Volume per atom and band gap for a set of crystals that contain tin

In this exercise we examine 7 crystals that contain tin. The table reports their volume per atom and band gap, each calculated with PBE as implemented in VASP 6.6.1.

```json
[
  {"crystal": "ZnSn2SeS2 (P3m1)", "volume per atom (Å³)": 31.697, "band gap (eV)": 1.289},
  {"crystal": "Cs2SnI3BrCl2 (Cm)", "volume per atom (Å³)": 43.182, "band gap (eV)": 0.744},
  {"crystal": "HfSnPb2S6 (Pmm2)", "volume per atom (Å³)": 27.476, "band gap (eV)": 0.218},
  {"crystal": "ZnAg2SnS4 (I-42m)", "volume per atom (Å³)": 23.539, "band gap (eV)": 0.204},
  {"crystal": "ZnInNiSn (P3m1)", "volume per atom (Å³)": 19.700, "band gap (eV)": 0.000},
  {"crystal": "Cu2AgSn (P2_1/m)", "volume per atom (Å³)": 16.285, "band gap (eV)": 0.000},
  {"crystal": "Si3GeSn2C4 (P3m1)", "volume per atom (Å³)": 14.880, "band gap (eV)": 0.000}
]
```

In most cases, the crystals whose volume per atom is larger are also those whose band gap is larger. Consider, as a counterexample, Cs2SnI3BrCl2 and ZnSn2SeS2. The volume per atom is 43.182 Å³ for Cs2SnI3BrCl2 and 31.697 Å³ for ZnSn2SeS2, whereas the band gap is 0.744 eV and 1.289 eV, so the band gap of Cs2SnI3BrCl2 is smaller despite its larger volume per atom. Volumes calculated with PBE tend to be slightly larger than measured ones, so the densities are slightly too low. Calculations of this kind leave open whether every one of these crystals can be made, and some of them exist only on paper.